### Table of density of states near the Fermi level and Fermi velocity for crystals that contain germanium

These are calculated values, not measured ones: density of states near the Fermi level and Fermi velocity for 9 crystals that contain germanium, computed with TPSS using VASP. These runs start from structures that had already been relaxed with PBE. Unlike the other columns, the mean atomic mass comes from the formula, not from the calculations.

```
crystal,structure,DOS within 0.2 eV of the Fermi level (states/eV per atom),mean Fermi velocity (×10⁵ m/s),mean atomic mass (u)
LiSiGe,R3m,0.28,7.6,35.9
MgSiGe,R3m,0.27,7.6,41.7
CaSiGe,R3m,0.19,4.2,46.9
SiGe,NiAs type,0.37,11.4,50.4
SnGeSiC,Pmm2,0.30,7.9,57.9
BaSiGe,R3m,0.28,3.9,79.3
TaVGe2,R-3m,1.04,2.2,94.3
GeSnPbC,Pmm2,0.37,6.2,102.6
GePb,I-4m2,0.54,11.4,139.9
```

I could not find a consistent link between the Fermi velocity and the density of states near the Fermi level in these data.